# Crystals that contain zinc: mean nearest-neighbour distance and elastic constant C13

For 11 crystals that contain zinc, the mean nearest-neighbour distance and elastic constant C13 were calculated with PET-OMat-S, using UPET, and are collected in the table that follows.

| crystal | structure | mean nearest-neighbour distance (Å) | C13 (GPa) |
|---|---|---|---|
| Li2Zn | P6/mmm | 2.60 | 8.39 |
| Zn3Cd3TeS5 | P3m1 | 2.45 | 35.73 |
| CaZn3Cd2O6 | P3m1 | 2.05 | 75.45 |
| ZnAg2SiSe4 | I-4 | 2.43 | 43.34 |
| Mn2ZnAg | P4/mmm | 2.71 | 75.43 |
| HfZn2Ga | P4/mmm | 2.83 | 68.84 |
| NaZn2AlTe4 | I-42m | 2.71 | 28.04 |
| Zn8Se3S5 | P3m1 | 2.38 | 34.95 |
| ZnCdHgS3 | P3m1 | 2.47 | 37.49 |
| Hf4Zn3 | P6/mmm | 2.75 | 59.75 |
| Hf2ZnC | P6_3/mmc | 2.45 | 59.46 |

In this table, the elastic constant C13 and the mean nearest-neighbour distance show no clear relation to each other. With elastic constants C13 of 75.45 GPa and 75.43 GPa, CaZn3Cd2O6 and Mn2ZnAg are almost alike in this respect, yet the mean nearest-neighbour distance is 2.05 Å for the one and 2.71 Å for the other. The mean nearest-neighbour distance ranges from 2.05 Å for CaZn3Cd2O6 to 2.83 Å for HfZn2Ga.